The table lists the surface energy and mean nearest-neighbour distance of 15 films that contain boron. All values were calculated with MACE-MPA-0 in MACE.

| crystal | crystal structure | film | surface energy (J/m²) | mean nearest-neighbour distance (Å) |
|---|---|---|---|---|
| AlMoB(001) | Cmcm | 7.7 Å | 2.7 | 2.1389 |
| Ga2InB2P5(100) | I-4m2 | 5.4 Å | 0.6 | 2.1317 |
| Al3B2As3P2(11-20) | R3m | 3.7 Å | 0.5 | 2.1092 |
| AlRe2B2(110) | Cmmm | 11.7 Å | 2.6 | 2.0691 |
| Fe2CoNiB2(110) | Fmm2 | 7.2 Å | 2.7 | 2.0453 |
| FeNiB(010) | Ima2 | 5.0 Å | 2.9 | 2.0379 |
| RhB(10-10) | NiAs type | 5.8 Å | 2.5 | 2.0248 |
| CoNiB(010) | Ima2 | 4.9 Å | 2.9 | 2.0102 |
| FeCoB2(100) | Pmn2_1 | 6.0 Å | 2.7 | 1.9331 |
| MnB(001) | Pnma | 6.1 Å | 3.0 | 1.9152 |
| LuNi2B2C(100) | I4/mmm | 6.9 Å | 2.0 | 1.8366 |
| CrB4(110) | Immm | 7.3 Å | 2.4 | 1.7784 |
| MnFeB8(110) | P2/m | 7.5 Å | 2.0 | 1.7519 |
| ScBN2(100) | C2/m | 10.1 Å | 1.5 | 1.6570 |
| LaBO3(010) | P2_1/m | 10.3 Å | 1.1 | 1.5793 |

In this table, the surface energy and the mean nearest-neighbour distance show no clear relation.